**Table of mean nearest-neighbour distance and formation energy for crystals that contain bromine**

The values in the following table are the mean nearest-neighbour distance and formation energy of 8 crystals that contain bromine. I obtained them from PBE+D4 calculations carried out in CP2K.

```
crystal           mean nearest-neighbour distance (Å)  formation energy (eV/atom)
KNaBr3 (R-3c)                                  2.9673                     −1.3846
LaSbBr2N2 (Pmm2)                               2.4597                     −0.6289
KBrO3 (R3m)                                    1.9486                     −0.5886
KLiBr3 (R-3c)                                  2.8068                     −1.4320
Hg2BrN (R3m)                                   2.3611                      0.3827
Cu2BrN (P-4m2)                                 2.0943                      0.3388
NaBrO3 (P2_13)                                 1.8582                     −0.5984
RbNa3Br4 (Pm-3m)                               3.1732                     −1.7417
```

- The highest formation energy in the table belongs to Hg2BrN (0.3827 eV/atom), the lowest to RbNa3Br4 (−1.7417 eV/atom).
- A higher formation energy mostly goes with a smaller mean nearest-neighbour distance in this table.
- The tendency does not hold for Hg2BrN and NaBrO3: with 0.3827 eV/atom the formation energy of Hg2BrN is higher than the −0.5984 eV/atom of NaBrO3, while the mean nearest-neighbour distance of Hg2BrN, 2.3611 Å, is larger than that of NaBrO3, 1.8582 Å.
- A mean formation energy of 0.0309 eV/atom for the 3 crystals that contain nitrogen stands against a mean of −1.1491 eV/atom for all others.